Below you will find formation energy and volume per atom of 9 crystals that contain titanium. The numbers come from MACE-MPA-0 calculations run in MACE. The mean atomic mass column is worked out from the formula and is not an output of the calculations.

| crystal | structure | formation energy (eV/atom) | mean atomic mass (u) | volume per atom (Å³) |
|---|---|---|---|---|
| Ti2Co3PtIr2 | C2/m | −0.50 | 107 | 13.50 |
| Ba2SrTi3O9 | P4mm | −3.25 | 43 | 13.05 |
| Ba2HfTiO6 | Amm2 | −3.38 | 60 | 14.27 |
| Ti3In | Pm-3n | −0.13 | 65 | 18.17 |
| Ti5Sn3 | P6_3/mcm | −0.35 | 74 | 19.22 |
| HfTiSi4 | P2/c | −0.49 | 56 | 15.12 |
| Ti2NiPtSi2 | P2_1/m | −0.93 | 68 | 14.17 |
| Zr5TiN6 | C2/m | −1.72 | 49 | 11.86 |
| Hf2TiGeO8 | P-42m | −3.08 | 50 | 10.49 |

The volume per atom is largest for Ti5Sn3, at 19.22 Å³, and smallest for Hf2TiGeO8, at 10.49 Å³. Sorting by volume per atom mostly sorts by formation energy as well: crystals with a larger volume per atom generally show a higher formation energy. Ba2HfTiO6 goes against this: its volume per atom is larger than that of Zr5TiN6 (14.27 Å³ against 11.86 Å³), yet its formation energy is lower (−3.38 eV/atom against −1.72 eV/atom). Crystals that contain oxygen (3 of them) average 12.60 Å³ in volume per atom, compared with 15.34 Å³ for the remainder. For Ba2HfTiO6 and Ti2NiPtSi2 the volume per atom is almost equal (14.27 Å³ vs. 14.17 Å³), whereas the formation energy is clearly different (−3.38 eV/atom vs. −0.93 eV/atom).